## Density and band gap of crystals of space group P4/nmm that contain oxygen

Calculated values of density and band gap are given for 9 crystals of space group P4/nmm that contain oxygen. The calculations used PBE in Quantum ESPRESSO.

| crystal | density (g/cm³) | band gap (eV) |
|---|---|---|
| LaFeAsO | 6.79 | 0.0 |
| LaZnPO | 5.69 | 0.6 |
| CrSbPO | 5.63 | 0.0 |
| LaCrPO | 5.58 | 0.0 |
| LaHO | 5.52 | 2.4 |
| TaVO5 | 5.47 | 1.9 |
| BaSrScNbO6 | 5.45 | 0.7 |
| LaYH2O2 | 5.15 | 2.5 |
| MgSnO2 | 5.08 | 1.9 |

LaCrPO and LaHO have nearly the same density (5.58 g/cm³ and 5.52 g/cm³) but clearly different band gap: 0.0 eV against 2.4 eV. The density and the band gap broadly run in opposite directions: crystals with a higher density generally have a smaller band gap. Compare LaZnPO with LaCrPO: the density is 5.69 g/cm³ against 5.58 g/cm³, so higher for LaZnPO, while the band gap of LaZnPO is larger, 0.6 eV against 0.0 eV. Averaged over the 3 crystals that contain phosphorus, the band gap is 0.2 eV. The remaining crystals average 1.6 eV.

Band gaps calculated with PBE are usually smaller than measured ones.